**Point defects in crystals that contain arsenic: maximum shift of a host atom and defect formation energy**

For this exercise, 7 point defects in crystals that contain arsenic were calculated with PBEsol in GPAW 26.7.0, and the table gives their maximum shift of a host atom and defect formation energy.

```
crystal  crystal structure                                             defect  max. shift of a host atom (Å)  defect formation energy (eV)
CdAs2               I4_122                  As interstitial, cell of 25 atoms                          0.909                          1.59
Al4AsP3                 Pm         As vacancy (site 1 of 2), cell of 31 atoms                          0.384                          3.89
Al2AsP               P-4m2                Al-on-As antisite, cell of 32 atoms                          0.178                          3.89
GaAs                  R-3m                  As interstitial, cell of 29 atoms                          1.410                          2.35
GaInAs2                 Cm         As vacancy (site 3 of 6), cell of 23 atoms                          0.570                          2.47
Ge3As4                P31c  As-on-Ge antisite (site 2 of 2), cell of 28 atoms                          0.358                          0.24
Ga2SbAs                R3m                As-on-Sb antisite, cell of 28 atoms                          0.130                         -0.42
```

The defect formation energy does not follow the maximum shift of a host atom in any clear way for these crystals. The defects are neutral, and their energies are for atoms exchanged with the pure elements.